We look at the maximum atomic spin moments of 8 crystals of space group R-3. The numbers are calculated, not measured. The method is LDA, and the program is VASP. Note the difference in origin: the mean atomic mass is set by the formula, while the other values are calculated.

| crystal | mean atomic mass (u) | max. spin moment of an atom (μB) |
|---|---|---|
| CuSnO3 | 46.1 | 0.605 |
| NiPtF6 | 46.0 | 1.540 |
| AuRuC2O6 | 41.8 | 0.610 |
| Cr2S3 | 40.0 | 2.130 |
| FeAuC2O6 | 37.3 | 3.785 |
| VOF | 28.6 | 1.861 |
| FeCoC2O6 | 23.5 | 3.630 |
| MnCoC2O6 | 23.4 | 4.279 |

The maximum atomic spin moment is largest for MnCoC2O6 (4.279 μB). It is smallest for CuSnO3 (0.605 μB). The maximum atomic spin moment and the mean atomic mass tend to move in opposite directions. A larger maximum atomic spin moment mostly comes with a lower mean atomic mass. NiPtF6 and AuRuC2O6 do not fit the tendency. NiPtF6 has a larger maximum atomic spin moment (1.540 μB, against 0.610 μB for AuRuC2O6). Its mean atomic mass is higher all the same (46.0 u, against 41.8 u).